In this experiment 7 crystals that contain hafnium were calculated with r2SCAN in VASP 6.6.1, and their mean nearest-neighbour distance and effective electron mass are set out below.

\begin{tabular}{lrr}
\hline
crystal & mean nearest-neighbour distance (Å) & electron mass (mₑ) \\
\hline
ZrHf2O6 (I4/mmm) & 2.18 & 1.0 \\
HfMoO5 (Pm) & 1.88 & 1.0 \\
Zr3HfO8 (R-3m) & 2.19 & 0.9 \\
ZrHf3O8 (P-42m) & 2.05 & 0.9 \\
BaHfSnPbO6 (P4mm) & 2.20 & 0.4 \\
BaHfSO2 (P4/mmm) & 2.37 & 0.4 \\
SrCaHfSnO6 (Pmmm) & 2.20 & 0.4 \\
\hline
\end{tabular}

- BaHfSO2 shows the largest mean nearest-neighbour distance in the table (2.37 Å), HfMoO5 the smallest (1.88 Å).
- On the whole, the effective electron mass is smaller where the mean nearest-neighbour distance is larger.
- A departure from this is found for ZrHf2O6 and ZrHf3O8. Although the mean nearest-neighbour distance of ZrHf2O6 is larger (2.18 Å versus 2.05 Å), its effective electron mass is larger (1.0 mₑ versus 0.9 mₑ).
- Zr3HfO8 and BaHfSnPbO6 have almost the same mean nearest-neighbour distance (2.19 Å and 2.20 Å) but a clearly different effective electron mass (0.9 mₑ and 0.4 mₑ).